### Density of states near the Fermi level, band gap, mean nearest-neighbour distance and density across a set of crystals that contain selenium

Below are the density of states near the Fermi level, band gap, mean nearest-neighbour distance and density of 8 crystals that contain selenium. All values were calculated with vdW-DF-cx using SIESTA 5.4.2.

```
crystal            DOS within 0.2 eV of the Fermi level (states/eV per atom)  band gap (eV)  mean nearest-neighbour distance (Å)  density (g/cm³)
BiSbSe3 (R3m)                                                          0.211            0.0                               2.9039            7.066
ZnSnSe2 (P4mm)                                                         0.266            0.0                               2.6671            5.672
WSnSe2S2 (P-6m2)                                                       0.328            0.0                               2.6454            6.867
NbSe2 (P6_3/mmc)                                                       0.956            0.0                               2.6164            6.248
Pt3Te2Se4 (P3m1)                                                       0.349            0.0                               2.6026            9.653
WPbSe4 (P2/m)                                                          0.359            0.0                               2.6022            7.940
TaMoSe4 (P-6m2)                                                        0.439            0.0                               2.5788            7.786
PtSe2 (CdI2 type)                                                      0.232            0.0                               2.5462            9.388
```

As a rough rule here, the higher the density, the smaller the mean nearest-neighbour distance. A case that breaks the pattern is BiSbSe3 next to NbSe2. Its density is higher, 7.066 g/cm³ compared with 6.248 g/cm³, and still its mean nearest-neighbour distance is larger, 2.9039 Å compared with 2.6164 Å. The same happens with Pt3Te2Se4 and TaMoSe4. At 9.653 g/cm³, Pt3Te2Se4 has the higher density (7.786 g/cm³ for TaMoSe4), and still its mean nearest-neighbour distance of 2.6026 Å is larger than the 2.5788 Å found for TaMoSe4.